## Crystals that contain boron and their densities of states near the Fermi level

Below are 8 crystals that contain boron with their densities of states near the Fermi level. The values come from calculations with TPSS, run in Quantum ESPRESSO. Before these calculations, the structures were relaxed with PBEsol. The mean atomic mass comes from the formula, not from the calculations.

| crystal | structure | DOS within 0.2 eV of the Fermi level (states/eV per atom) | mean atomic mass (u) |
|---|---|---|---|
| FeNiB | Ima2 | 0.6 | 42 |
| Fe3NiB2 | Fmm2 | 0.5 | 41 |
| FeNiB2 | Amm2 | 0.3 | 34 |
| Li3Hf2Ir3B | R3m | 0.6 | 107 |
| Li3Zr2Ir3B | R3m | 0.6 | 88 |
| Fe3PtB2 | Fmm2 | 0.5 | 64 |
| BaBC7 | Amm2 | 0.2 | 26 |
| FeCoB2 | Pmc2_1 | 0.4 | 34 |

Crystals with a higher mean atomic mass mostly have a higher density of states near the Fermi level. One exception is Fe3PtB2. It has a higher mean atomic mass than FeNiB (64 u against 42 u), but a lower density of states near the Fermi level (0.5 states/eV per atom against 0.6 states/eV per atom).